### Crystals of space group C2/m that contain germanium compared by volume per atom and formation energy

This table gives the volume per atom and formation energy of 8 crystals of space group C2/m that contain germanium. The figures were calculated, using PBE within VASP 6.6.1. The mean atomic mass in the table is not a calculated result. It follows directly from the chemical formula.

```
crystal	volume per atom (Å³)	formation energy (eV/atom)	mean atomic mass (u)
Ga8Ni13Ge	12.3	-0.37	63.3
TaW3Si6Ge2	14.4	-0.24	87.2
Er4InCo2Ge4	19.5	-0.72	108.4
Tm2MnGe3	20.0	-0.55	101.8
Sm2CoGe2	21.0	-0.70	101.0
Dy2CrGe2	21.1	-0.59	104.5
La11Co4Ge6	26.4	-0.59	104.7
SiGeSn2	28.6	0.10	84.5
```

There is a tendency, rather than a strict rule, for a higher formation energy to accompany a lower mean atomic mass. The trend does not hold for Dy2CrGe2 and Sm2CoGe2. Although the formation energy of Dy2CrGe2 is higher (-0.59 eV/atom against -0.70 eV/atom), its mean atomic mass of 104.5 u is higher than the 101.0 u of Sm2CoGe2. For the formation energy, the extremes are SiGeSn2 (0.10 eV/atom) and Er4InCo2Ge4 (-0.72 eV/atom), the former being the highest and the latter the lowest.